## Maximum atomic spin moment and density of states near the Fermi level for point defects in crystals that contain nickel

We calculated the maximum atomic spin moment and density of states near the Fermi level for 10 point defects in crystals that contain nickel with PBEsol in VASP, and the results are listed below.

```
crystal     crystal structure                                                             defect  max. spin moment of an atom (μB)  DOS within 0.4 eV of the Fermi level (states/eV per atom)
FeCoNi                   I4mm                                         Pt-doped, cell of 27 atoms                               2.6                                                      1.099
FeNiPt2                P4/mmm                                                             25% Co                               3.1                                                      1.062
Co3NiB2                  Cmmm                                         Fe-doped, cell of 36 atoms                               2.0                                                      0.956
Mn2Ni3Pt3                P4mm  Ni-on-Pt antisite (next to 4 Mn, 4 Ni and 4 Pt), cell of 32 atoms                               3.5                                                      0.933
MnFe2Ni9               P4/mmm                                                           11.1% Au                               3.5                                                      0.754
Al2Ni3                 P4/mmm                                         Cu-doped, cell of 40 atoms                               0.1                                                      0.623
Al4NiIr2Ru               R-3m                                                             25% Fe                               3.0                                                      0.530
CoNiO3                    R-3                                  Li interstitial, cell of 41 atoms                               0.9                                                      0.508
NiAg2O2                  R-3m                                                            12.5% N                               0.6                                                      0.411
MgNiH2                 P4/mmm  Mn-doped, +1% biaxial strain in the (001) plane, cell of 32 atoms                               3.4                                                      0.186
```

On average, the maximum atomic spin moment is 3.1 μB for the 3 crystals that contain iron and 1.9 μB for the remaining ones. If you compare the maximum atomic spin moment with the density of states near the Fermi level, no clear pattern shows up in this table.